# A survey of films with (110) faces by calculated net spin moment per atom and work function

For 14 films with (110) faces, the net spin moment per atom and work function listed here were calculated with PBEsol, using GPAW 26.7.0.

```
crystal,crystal structure,film,net moment per atom (μB),work function (eV)
TiTa2(110),–,"14 Å, Ti at the surface",0.3,4.096
VFe(110),CsCl type,12.0 Å,0.2,4.562
Fe3Sn(110),Fm-3m,6.3 Å,1.8,4.606
MnPd(110),CsCl type,17.4 Å,2.2,4.607
Fe5Co2(110),C2/m,3.8 Å,2.5,4.611
VPtSi(110),half-Heusler,8.1 Å,0.3,4.625
V2RhIr(110),–,"8 Å, Rh at the surface",0.1,4.682
Hf3V2Ni5Si5(110),–,"10 Å, V at the surface",0.1,4.689
Fe2NiRu(110),P4/mmm,8.4 Å,1.2,4.749
FeCoSi(110),–,"8 Å, Fe at the surface",1.0,4.796
Al2Fe3Rh5(110),–,"10 Å, Al at the surface",1.3,4.874
NiCu(110),CsCl type,11.8 Å,0.1,5.044
FeNi5(110),Pmmm,4.0 Å,1.0,5.148
CoPt(110),–,"8 Å, Co at the surface",1.2,5.212
```

Here the work function and the net spin moment per atom appear to vary independently of each other. Similar in work function (4.606 eV and 4.625 eV), the crystals Fe3Sn(110) and VPtSi(110) nonetheless differ markedly in net spin moment per atom, at 1.8 μB and 0.3 μB. Averaged over the 4 crystals that contain vanadium, the net spin moment per atom comes to 0.2 μB, while the others average 1.3 μB.